The values in this table are calculated mean nearest-neighbour distance, work function and density of states near the Fermi level for 8 films with (100) faces, obtained with PBE as implemented in VASP.

| crystal | crystal structure | film | mean nearest-neighbour distance (Å) | work function (eV) | DOS within 0.2 eV of the Fermi level (states/eV per atom) |
|---|---|---|---|---|---|
| CrTeC(100) | Pmn2_1 | 8.5 Å | 2.01 | 4.5 | 0.38 |
| Mg5Zn2W7(100) | – | 12 Å, Zn at the surface | 2.66 | 3.8 | 0.70 |
| NbMo2(100) | Fmmm | 6.4 Å | 2.61 | 3.8 | 1.42 |
| CoNiPd(100) | I4mm | 6.6 Å | 2.44 | 4.5 | 1.18 |
| Sr2CuO3(100) | Immm | 5.3 Å | 2.09 | 3.4 | 0.45 |
| CoNiCuMo(100) | I-4m2 | 7.2 Å | 2.45 | 4.7 | 1.03 |
| SrCu2O3(100) | Cmmm | 6.0 Å | 2.03 | 4.1 | 0.66 |
| CoCu(100) | C2/m | 20.6 Å | 2.43 | 4.9 | 0.97 |

The largest mean nearest-neighbour distance in the table belongs to Mg5Zn2W7(100), at 2.66 Å, and the smallest to CrTeC(100), at 2.01 Å. Where the mean nearest-neighbour distance is larger, the density of states near the Fermi level is mostly higher too. Mg5Zn2W7(100) departs from this pattern relative to CoNiPd(100). Its mean nearest-neighbour distance is larger, 2.66 Å against 2.44 Å, while its density of states near the Fermi level is lower, 0.70 states/eV per atom against 1.18 states/eV per atom.